**Table of volume per atom and density for crystals of the CdI2 type that contain carbon**

The table covers 7 crystals of the CdI2 type that contain carbon. Their volume per atom and density were obtained from calculations with HSE06 in the unnamed plane-wave code. The mean atomic mass is not a result of the calculations. It follows from the formula.

\begin{tabular}{lrrr}
\hline
crystal & mean atomic mass (u) & volume per atom (Å³) & density (g/cm³) \\
\hline
Ta2C & 125 & 13.736 & 15.067 \\
Hf2C & 123 & 16.564 & 12.330 \\
Mo2C & 68 & 12.249 & 9.214 \\
Nb2C & 66 & 13.893 & 7.881 \\
Zr2C & 65 & 17.296 & 6.223 \\
V2C & 38 & 10.483 & 6.013 \\
Ti2C & 36 & 13.084 & 4.558 \\
\hline
\end{tabular}

Every crystal holds the same position in the density ranking as in the mean atomic mass ranking.